The table below lists the formation energy, minimum optical phonon frequency, longitudinal speed of sound and Poisson's ratio of 13 crystals that contain barium, calculated with SevenNet-0 in SevenNet 0.13.0.

| crystal | structure | formation energy (eV/atom) | min. optical phonon at Γ (cm⁻¹) | longitudinal speed of sound (km/s) | Poisson's ratio |
|---|---|---|---|---|---|
| BaNaTi2O6 | P4/mmm | -2.6927 | -187 | 7.373 | 0.2955 |
| BaHfO2 | R3m | -2.4385 | 49 | 3.898 | 0.3770 |
| Ba3Zr2NbO9 | P4/mmm | -3.1113 | 61 | 6.512 | 0.2765 |
| Ba3InO | Pm-3m | -1.3025 | 46 | 3.431 | 0.3390 |
| BaSO4 | Cmcm | -2.2735 | 28 | 4.169 | 0.3421 |
| BaSrRu2O6 | Amm2 | -1.7127 | 79 | 5.620 | 0.3220 |
| BaSrHfTiO6 | Pmmm | -3.2699 | -273 | 6.611 | 0.2575 |
| Ba2NaRuO6 | Fm-3m | -1.8464 | -34 | 4.686 | 0.3008 |
| Ba2NbAlO6 | Fm-3m | -2.9159 | 125 | 6.490 | 0.2769 |
| BaSr2Ti3O9 | P-3m1 | -3.1602 | -161 | 7.465 | 0.2504 |
| Ba2TeO5 | C2/c | -2.0987 | 36 | 4.446 | 0.3270 |
| BaSrRu2O6 | Imm2 | -1.7674 | 48 | 5.300 | 0.3935 |
| BaGe2O5 | P-1 | -2.0128 | -91 | 4.762 | 0.2466 |

Start with the extremes: the formation energy is highest for Ba3InO, at -1.3025 eV/atom, and lowest for BaSrHfTiO6, at -3.2699 eV/atom. In most cases a crystal with a higher longitudinal speed of sound than another has a lower formation energy. Not every pair follows this. For BaSrRu2O6 (Amm2) and BaHfO2 the longitudinal speed of sound is 5.620 km/s and 3.898 km/s, and the formation energy is -1.7127 eV/atom and -2.4385 eV/atom, so BaSrRu2O6 (Amm2) has the higher longitudinal speed of sound but the higher formation energy. Mean formation energy: -3.0409 eV/atom for the 3 crystals that contain titanium, -2.1480 eV/atom for all others.

A negative value in this phonon table marks an imaginary frequency, and an imaginary frequency means the structure is unstable in this form.